Elastic constant C11 and net spin moment per atom for a set of crystals that contain manganese

This table gives the elastic constant C11 and net spin moment per atom of 11 crystals that contain manganese, as obtained from PBEsol calculations carried out in the unnamed code.

```json
[
  {"crystal": "Mn4Co3Pt (P4/mmm)", "C11 (GPa)": 317, "net moment per atom (μB)": 2.11},
  {"crystal": "Mn4FeCo3 (P4/mmm)", "C11 (GPa)": 317, "net moment per atom (μB)": 1.86},
  {"crystal": "MnAlFeNi (F-43m)", "C11 (GPa)": 281, "net moment per atom (μB)": 1.00},
  {"crystal": "MnGaCo2 (Heusler)", "C11 (GPa)": 277, "net moment per atom (μB)": 1.02},
  {"crystal": "ZrMn2 (cubic Laves)", "C11 (GPa)": 269, "net moment per atom (μB)": 0.46},
  {"crystal": "La2MnCoO6 (R-3)", "C11 (GPa)": 246, "net moment per atom (μB)": 0.60},
  {"crystal": "MgMnF6 (Fm-3m)", "C11 (GPa)": 195, "net moment per atom (μB)": 0.38},
  {"crystal": "MnZnGe (P4/nmm)", "C11 (GPa)": 178, "net moment per atom (μB)": 0.61},
  {"crystal": "LaMnAs (P4/nmm)", "C11 (GPa)": 148, "net moment per atom (μB)": 0.33},
  {"crystal": "Sr2MnSnO6 (P-3m1)", "C11 (GPa)": 130, "net moment per atom (μB)": 0.30},
  {"crystal": "KMnAgCl6 (P312)", "C11 (GPa)": 33, "net moment per atom (μB)": 0.33}
]
```

- The net spin moment per atom is largest for Mn4Co3Pt (2.11 μB) and smallest for Sr2MnSnO6 (0.30 μB).
- In most cases, a higher elastic constant C11 goes together with a larger net spin moment per atom.
- The trend does not hold for ZrMn2 and MnZnGe. Although ZrMn2 has the higher elastic constant C11 of the two (269 GPa against 178 GPa), its net spin moment per atom is smaller than that of MnZnGe (0.46 μB against 0.61 μB).
- Averaged over the 4 crystals that contain cobalt, the net spin moment per atom is 1.40 μB. For the others, the mean is 0.49 μB.

Calculations of this kind do not show whether all of these crystals can be made, and some of them exist only on paper.